### Crystals of space group P2/m: density, minimum direct gap and volume per atom

We begin with a table of 11 crystals of space group P2/m and their density, minimum direct gap and volume per atom. The values come from calculations with r2SCAN+D3(BJ)-ATM, carried out in the unnamed code. We should keep in mind that the mean atomic mass is taken from the formula. It is not a calculated result.

```
crystal,mean atomic mass (u),density (g/cm³),minimum direct gap (eV),volume per atom (Å³)
HfSi3O8,33,6.096,2.282,8.9
ZrHfS4,66,4.842,1.434,22.7
ZrPtS4,69,5.491,1.152,20.9
SnSeS,77,5.097,1.325,25.0
CaCdBr4,79,4.241,3.676,30.8
TaPBr8,85,4.820,0.532,29.3
TaAsBr8,90,4.938,0.674,30.1
TaSbBr8,94,4.920,0.541,31.8
HfPtSe2S2,99,7.290,1.026,22.6
TaBiBr8,103,5.265,0.794,32.5
ScSbTe3,110,5.754,0.954,31.7
```

There is a tendency in the table for the mean atomic mass to be higher where the volume per atom is larger. An exception is CaCdBr4. Its volume per atom (30.8 Å³) is larger than that of HfPtSe2S2 (22.6 Å³), while its mean atomic mass (79 u) is lower than that of HfPtSe2S2 (99 u). The volume per atom of TaBiBr8, 32.5 Å³, is the largest in the table, while that of HfSi3O8, 8.9 Å³, is the smallest.